In a series of GPAW calculations with MS2, the effective hole mass, band gap and effective electron mass were determined for 10 crystals of three elements, and the table summarizes the outcome. The structures used here were not relaxed in the present calculations but had previously been relaxed with PBEsol. The mean atomic mass in the table is not a result of the calculations but follows directly from the chemical formula.

\begin{tabular}{lrrrrr}
\hline
crystal & structure & mean atomic mass (u) & hole mass (mₑ) & band gap (eV) & electron mass (mₑ) \\
\hline
GaAlAs2 & P3m1 & 62 & 0.2 & 1.2 & 0.1 \\
Na2Cd3Se4 & P-43m & 78 & 0.4 & 1.3 & 0.1 \\
YAlN2 & P-4m2 & 36 & 1.2 & 1.0 & 0.3 \\
Al8As5P3 & Pm & 43 & 0.3 & 1.7 & 0.3 \\
Al3AsP2 & P3m1 & 36 & 0.4 & 1.7 & 0.3 \\
Si2N2O & Cmc2\_1 & 20 & 2.4 & 5.4 & 0.5 \\
Al6TeO12 & R-3 & 25 & 1.1 & 3.9 & 0.5 \\
CdCO3 & R-3c & 34 & 1.6 & 3.2 & 0.6 \\
HfNiGe & half-Heusler & 103 & 0.5 & 0.6 & 0.6 \\
TlPbBr3 & cubic perovskite & 130 & 0.1 & 1.4 & 0.6 \\
\hline
\end{tabular}

- The calculated effective hole mass reaches its largest value for Si2N2O, namely 2.4 mₑ, and its smallest for TlPbBr3, namely 0.1 mₑ.
- A general tendency emerges from the data, in that a smaller effective hole mass is usually found in crystals with a higher mean atomic mass.
- One pair that departs from this trend is HfNiGe and Al8As5P3. Although the mean atomic mass of HfNiGe is higher (103 u compared with 43 u), its effective hole mass of 0.5 mₑ is larger than the 0.3 mₑ found for Al8As5P3.
- Splitting the table into the 3 crystals that contain oxygen and the rest, we obtain mean effective hole mass values of 1.7 mₑ and 0.4 mₑ, respectively.